This entry records the volume per atom, density and maximum atomic spin moment of 10 crystals that contain manganese. The values came from MS2 calculations run in VASP 6.6.1. The mean atomic mass in the table was not calculated in these runs. It follows from the formula.

```
crystal     structure  volume per atom (Å³)  density (g/cm³)  max. spin moment of an atom (μB)  mean atomic mass (u)
MnAu        CsCl type                 16.19           12.919                               4.1                 126.0
MnHg        CsCl type                 17.74           11.960                               4.0                 127.8
MnNi3      Cu3Au type                 10.92            8.781                               3.4                  57.8
MnZn        CsCl type                 12.78            7.814                               2.8                  60.2
MnZn6            Cmmm                 14.59            7.270                               3.2                  63.9
Ba2MnMoO6       Fm-3m                 13.61            6.364                               4.4                  52.2
MnAl        CsCl type                 12.49            5.447                               1.9                  41.0
MnAl           P4/mmm                 12.68            5.365                               1.9                  41.0
MnGaSe2I         P2/m                 27.03            5.031                               4.4                  81.9
MnS              R-3m                 16.89            4.278                               4.3                  43.5
```

A larger volume per atom tended to go with a larger maximum atomic spin moment in this table. One case ran the other way: MnHg, with the larger volume per atom (17.74 Å³ against 13.61 Å³ for Ba2MnMoO6), had a maximum atomic spin moment of 4.0 μB, smaller than the 4.4 μB of Ba2MnMoO6.